Crystals of space group P-6m2: mean nearest-neighbour distance and minimum optical phonon frequency

The following table gives calculated values of mean nearest-neighbour distance and minimum optical phonon frequency for 14 crystals of space group P-6m2. All calculations used LDA and were run in GPAW.

| crystal | mean nearest-neighbour distance (Å) | min. optical phonon at Γ (cm⁻¹) |
|---|---|---|
| Na3ICl2 | 2.846 | 60 |
| WMoTe4 | 2.688 | 28 |
| Ga2TeSe | 2.479 | 19 |
| MoSnS4 | 2.477 | 37 |
| BaScGeH | 2.472 | 105 |
| Al2NiCu | 2.451 | 119 |
| SrScGeH | 2.404 | 103 |
| CaScGeH | 2.335 | 90 |
| ZrHfN2 | 2.242 | 166 |
| GaBP2 | 2.086 | -221 |
| InBPN | 1.947 | -104 |
| SiSnC2 | 1.931 | -164 |
| BP | 1.837 | 41 |
| AlBPN | 1.814 | 49 |

The minimum optical phonon frequency and the mean nearest-neighbour distance show no clear relation in this table. Consider CaScGeH 90 cm⁻¹, SrScGeH 103 cm⁻¹, BaScGeH 105 cm⁻¹. Only one element is exchanged, each time for the next one down the group, and the minimum optical phonon frequency rises every time. Of the crystals in the table, 4 contain phosphorus. Their mean minimum optical phonon frequency is -59 cm⁻¹, against 56 cm⁻¹ for the others. The table of phonon frequencies should be read with one convention in mind: a negative value marks an imaginary frequency. Where such a value occurs, the structure is not stable in this form. Calculations of this type do not establish that all of these crystals can be made, and some have never been more than a model.